### Crystals of space group Fm-3m that contain bromine, calculated lattice parameter a and band gap

The lattice parameter a and band gap given here for 6 crystals of space group Fm-3m that contain bromine were calculated, with PBEsol as the method and the unnamed code as the code. The mean atomic mass is listed for reference and follows from the formula, not from any calculation.

```
crystal     mean atomic mass (u)   a (Å)  band gap (eV)
Cs2InAuBr6                   106  10.912          0.000
Cs2InBiBr6                   107  11.653          0.324
K2SeBr6                       71  10.353          1.495
Rb2SeBr6                      81  10.467          1.581
Cs2ScInBr6                    91  11.393          2.059
Li6CdBr8                      53  10.911          3.200
```

The lattice parameter a ranges from 10.353 Å for K2SeBr6 to 11.653 Å for Cs2InBiBr6. In most cases, the crystal with the larger lattice parameter a also has the higher mean atomic mass. An example that does not fit is Cs2ScInBr6, whose lattice parameter a (11.393 Å) is larger than that of Cs2InAuBr6 (10.912 Å), although its mean atomic mass (91 u) is lower than that of Cs2InAuBr6 (106 u). If we take only the 3 crystals that contain indium, the mean lattice parameter a is 11.319 Å, compared with 10.577 Å for the remaining ones.